Young's modulus and elastic constant C13 across crystals that contain aluminium

The table lists the Young's modulus and elastic constant C13 of 13 crystals that contain aluminium, calculated with PET-OMAD-S in UPET 0.3.1. Such calculations leave open whether all these crystals can be made, and several of them exist only as calculated structures.

| crystal | Young's modulus (GPa) | C13 (GPa) |
|---|---|---|
| Al2Ru3Mo3 (R32) | 254.5 | 175 |
| AlW2N (P6_3/mmc) | 252.8 | 168 |
| Al4CuAu (I422) | 88.1 | 79 |
| Al4CuPt (R-3m) | 115.1 | 74 |
| Al7Si (P4/mmm) | 83.3 | 60 |
| Al4Ga2P5N (P3m1) | 102.1 | 50 |
| Zr4AlIn (P-6m2) | 119.4 | 47 |
| Al4Ga2As5N (P3m1) | 63.1 | 40 |
| AlGaIn2P4 (P3m1) | 89.4 | 39 |
| AlGaBi2 (P-4m2) | 50.6 | 33 |
| BaMgAl3 (I-4m2) | 77.1 | 31 |
| AlSb (wurtzite) | 68.7 | 29 |
| AlIn3Sb3P (P3m1) | 57.4 | 27 |

A higher Young's modulus tends to go with a higher elastic constant C13. Zr4AlIn and Al4CuAu go against this tendency: Zr4AlIn has the higher Young's modulus (119.4 GPa against 88.1 GPa), yet its elastic constant C13 is lower (47 GPa against 79 GPa). Likewise, AlGaIn2P4 shows a higher Young's modulus than Al7Si (89.4 GPa versus 83.3 GPa) and still has an elastic constant C13 (39 GPa) that is lower than that of Al7Si (60 GPa). The Young's modulus ranges from 50.6 GPa for AlGaBi2 to 254.5 GPa for Al2Ru3Mo3.